**Net spin moment per atom and degree of spin polarisation near the Fermi level of elemental crystals from calculation**

The table lists the net spin moment per atom and degree of spin polarisation near the Fermi level of 8 elemental crystals, calculated with PBE in FLEUR MaX-R8.1.

```json
[
  {"crystal": "Ni", "structure": "hcp", "net moment per atom (μB)": 0.6, "degree of spin polarisation (%)": 83.17},
  {"crystal": "Sm", "structure": "hcp", "net moment per atom (μB)": 6.6, "degree of spin polarisation (%)": 82.97},
  {"crystal": "Co", "structure": "bcc", "net moment per atom (μB)": 1.7, "degree of spin polarisation (%)": 79.78},
  {"crystal": "Co", "structure": "Fd-3m", "net moment per atom (μB)": 1.7, "degree of spin polarisation (%)": 73.65},
  {"crystal": "Tb", "structure": "hcp", "net moment per atom (μB)": 6.0, "degree of spin polarisation (%)": 68.90},
  {"crystal": "Co", "structure": "P6_3/mmc", "net moment per atom (μB)": 1.6, "degree of spin polarisation (%)": 66.40},
  {"crystal": "Co", "structure": "hcp", "net moment per atom (μB)": 1.6, "degree of spin polarisation (%)": 64.72},
  {"crystal": "Fe", "structure": "bcc", "net moment per atom (μB)": 2.2, "degree of spin polarisation (%)": 47.25}
]
```

In this table, the net spin moment per atom and the degree of spin polarisation near the Fermi level show no clear relation. A mean net spin moment per atom of 1.6 μB is found for the 4 crystals that contain cobalt, against 3.9 μB for the remaining ones.